### Sheets that contain sulfur: layer spacing, interlayer binding energy, mean nearest-neighbour distance and band gap

This table gathers calculated layer spacing, interlayer binding energy, mean nearest-neighbour distance and band gap for 6 sheets that contain sulfur. The calculations were done in SIESTA 5.4.2 with LDA.

```
crystal                           form  layer spacing (Å)  binding energy of the two layers (J/m²)  mean nearest-neighbour distance (Å)  band gap (eV)
MoS2            turned 180°, S over Mo               5.99                                    0.287                                2.389           1.13
MoSeS     turned 180°, S over a hollow               6.24                                    0.270                                2.435           0.93
TaS2         parallel, S over a hollow               5.85                                    0.353                                2.446           0.00
NbS2             turned 180°, S over S               6.34                                    0.223                                2.454           0.00
MoTeS          turned 180°, Te over Mo               6.42                                    0.359                                2.510           0.00
SnBiSbS4           parallel, S over Sb              12.52                                    0.238                                2.764           0.44
```

As a rule of thumb for this table, the layer spacing is larger in crystals whose mean nearest-neighbour distance is larger. TaS2 and MoS2 go against this. Although TaS2 has the larger mean nearest-neighbour distance of the two, 2.446 Å against 2.389 Å, its layer spacing is smaller, 5.85 Å against 5.99 Å. Of the crystals in the table, SnBiSbS4 has the largest layer spacing, at 12.52 Å, and TaS2 has the smallest layer spacing, at 5.85 Å.